Table of change in volume per atom and distance to the site's neighbours for point defects in crystals that contain niobium

Values of change in volume per atom and distance to the site's neighbours are given for 11 point defects in crystals that contain niobium. All were calculated with SevenNet-l3i5 in SevenNet.

| crystal | crystal structure | defect | change in volume (%) | mean distance to neighbours (Å) |
|---|---|---|---|---|
| Nb3As | Pm-3n | 25% Ge | 0.246 | 2.89 |
| NbFeO4 | Cmmm | F-doped, cell of 36 atoms | 1.326 | 2.23 |
| TaNbN2 | P-3m1 | 5.56% S | 2.046 | 2.40 |
| HfTaNbC3 | P3m1 | V-doped, cell of 24 atoms | −1.327 | 2.20 |
| NbCo3 | P6_3/mmc | W-doped, cell of 24 atoms | −0.876 | 2.56 |
| Nb3W | Pmmm | 4.17% Ta, −0.8% biaxial strain in the (100) plane | −0.056 | 2.84 |
| Ta2NbC3 | P-6m2 | B-doped, cell of 36 atoms | 0.595 | 2.20 |
| TiNbB2 | Amm2 | Zr-doped, cell of 28 atoms | 1.209 | 2.47 |
| NbVO5 | Cc | Cl-doped, cell of 28 atoms | 3.968 | 2.42 |
| Hf3Nb2C5 | R-3m | N-doped, cell of 30 atoms | −0.240 | 2.32 |
| Hf3Nb2Al3 | P6_3/mcm | Zr-doped, cell of 32 atoms | 0.873 | 2.82 |

In this set, the change in volume per atom shows no clear dependence on the distance to the site's neighbours. The 3 crystals that contain carbon have a mean distance to the site's neighbours of 2.24 Å, the remaining ones a mean of 2.58 Å.